Calculations with MACE-MPA-0 in MACE 0.3.16 were carried out for 8 point defects in crystals that contain germanium, and the resulting maximum shift of a host atom and outward shift of the neighbours are tabulated below.

```
crystal     crystal structure                                               defect  max. shift of a host atom (Å)  mean outward shift of neighbours (Å)
GeSeS                       –            S-on-Se antisite, sheet, cell of 36 atoms                           0.04                                 -0.02
SiGe                     R-3m                  Ge-on-Si antisite, cell of 64 atoms                           0.05                                  0.05
Nb5Ge3B              P6_3/mcm                         Ge vacancy, cell of 35 atoms                           0.11                                 -0.02
Mg2TiGeO6                  R3    Ge-on-Mg antisite (site 1 of 2), cell of 40 atoms                           0.15                                 -0.11
Si5Ge5Sn4                  Cm    Sn-on-Ge antisite (site 3 of 5), cell of 28 atoms                           0.15                                  0.12
SiGe2SnO8                Cmm2  O vacancy (next to 2 Ge and 1 Si), cell of 23 atoms                           0.38                                  0.13
Si3Ge3N8                   C2           Si vacancy (site 1 of 2), cell of 27 atoms                           0.83                                  0.20
Si4Ge2SnC3               P3m1     Sn-on-C antisite (site 2 of 3), cell of 30 atoms                           0.90                                  0.51
```

At one end of the range lies the Sn-on-C antisite in Si4Ge2SnC3, whose maximum shift of a host atom of 0.90 Å is the largest in the table. At the other end lies the S-on-Se antisite in GeSeS, with 0.04 Å. On the whole, a larger outward shift of the neighbours is accompanied by a larger maximum shift of a host atom, though some exceptions occur.

The trend does not hold for the Ge-on-Si antisite in SiGe and the Ge-on-Mg antisite in Mg2TiGeO6: although the Ge-on-Si antisite in SiGe has the larger outward shift of the neighbours of the two (0.05 Å against -0.11 Å), its maximum shift of a host atom of 0.05 Å is smaller than the 0.15 Å of the Ge-on-Mg antisite in Mg2TiGeO6. For the 5 crystals that contain silicon, the maximum shift of a host atom averages 0.46 Å. The remaining crystals average 0.10 Å.